Below are the density and mean nearest-neighbour distance of 13 crystals of space group R3m that contain nitrogen, all calculated in SIESTA at the vdW-DF-C09 level.

| crystal | density (g/cm³) | mean nearest-neighbour distance (Å) |
|---|---|---|
| Hf3N2 | 13.643 | 2.24 |
| InBSbN | 6.194 | 1.91 |
| Ga2In2AsN3 | 6.141 | 2.08 |
| Ge3N2 | 5.958 | 2.14 |
| GaBSbN | 5.842 | 1.86 |
| CdSiN2 | 5.681 | 1.84 |
| Ge2SiN4 | 5.635 | 1.88 |
| AlBSbN | 4.892 | 1.86 |
| ZnSiN2 | 4.775 | 1.79 |
| AlBN2 | 3.296 | 1.65 |
| MgSiN2 | 3.025 | 1.80 |
| Al2PN | 2.686 | 2.04 |
| NaCNO | 1.950 | 1.52 |

The density is highest for Hf3N2, at 13.643 g/cm³, and lowest for NaCNO, at 1.950 g/cm³. Crystals with a larger mean nearest-neighbour distance mostly have a higher density as well. Al2PN goes against this: its mean nearest-neighbour distance is larger than that of CdSiN2 (2.04 Å against 1.84 Å), yet its density is lower (2.686 g/cm³ against 5.681 g/cm³). Such calculations cannot tell whether each of these crystals can be made. Some exist only on paper.